# Table of minimum optical phonon frequency and density for crystals that contain gold

Calculations with MACE-MPA-0+D3(BJ) in MACE gave the minimum optical phonon frequency and density of 15 crystals that contain gold, which the table reports.

| crystal | min. optical phonon at Γ (cm⁻¹) | density (g/cm³) |
|---|---|---|
| AgAuI2O8 (R3m) | -119.9 | 2.9 |
| InAuP2O6 (C2) | -71.2 | 5.3 |
| Rb3AuO2 (R-3c) | 40.5 | 5.4 |
| AuSbP2Se6 (C2) | -46.7 | 5.5 |
| NbAuSe2O7 (Cmcm) | -139.0 | 5.9 |
| Li7Au2N3 (R-3m) | -212.9 | 6.0 |
| Al2Au2SeS3 (C2) | -36.7 | 6.1 |
| InAuI4 (C2/m) | -30.3 | 6.6 |
| Cu7AuO4 (P2/m) | 43.4 | 7.4 |
| AuCl (P4_2/ncm) | 28.2 | 7.6 |
| AuI (wurtzite) | 19.6 | 8.2 |
| AuBr (P4_2/ncm) | 22.5 | 8.4 |
| AuI (P4_2/ncm) | 15.5 | 8.5 |
| LaAlAu2O4 (C2/m) | 55.0 | 8.9 |
| LiAuO (I4/mmm) | 61.0 | 9.3 |

As a tendency, the crystals with the higher minimum optical phonon frequencies also have the higher densities. The tendency does not hold for Rb3AuO2 compared with InAuI4. Although the minimum optical phonon frequency of Rb3AuO2 is higher, at 40.5 cm⁻¹ against -30.3 cm⁻¹, its density of 5.4 g/cm³ is lower than the 6.6 g/cm³ of InAuI4. The density ranges from 2.9 g/cm³ for AgAuI2O8 to 9.3 g/cm³ for LiAuO. The series AuCl 7.6 g/cm³, AuBr 8.4 g/cm³, AuI (P4_2/ncm) 8.5 g/cm³ varies a single element down its group. Each step raises the density. In the table of phonon frequencies, a negative value stands for an imaginary mode. Such a mode shows that the structure is unstable as given.